### Volume per atom and density of crystals that contain silicon

The values in the table are computed ones: the volume per atom and density of 10 crystals that contain silicon, from SevenNet-0 runs in SevenNet 0.13.0. The mean atomic mass is included for reference and is simply worked out from the formula of each crystal.

```
crystal           mean atomic mass (u)  volume per atom (Å³)  density (g/cm³)
CdSiO3 (Imm2)                       38                 10.08              6.2
Al2SiGeO7 (Cm)                      24                 10.77              3.7
NiRu3Si4 (Pm)                       59                 13.43              7.3
CoSiGe (P4/mmm)                     53                 13.90              6.4
NiSiGe (P4/nmm)                     53                 14.64              6.0
PdPt3Si4 (Pm)                      100                 15.34             10.9
Sc2Pt3Si2 (Pbam)                   104                 16.32             10.6
HfSiGe (F222)                       93                 16.90              9.1
NdSiO (R-3m)                        63                 19.04              5.5
MgSiSb2 (I-42d)                     74                 31.13              3.9
```

The volume per atom spans the range from 10.08 Å³ for CdSiO3 to 31.13 Å³ for MgSiSb2. Most crystals with a larger volume per atom also show a higher mean atomic mass, but this holds as a tendency rather than a rule. Compare NdSiO with PdPt3Si4. Although NdSiO has a larger volume per atom (19.04 Å³ versus 15.34 Å³), its mean atomic mass is lower (63 u versus 100 u).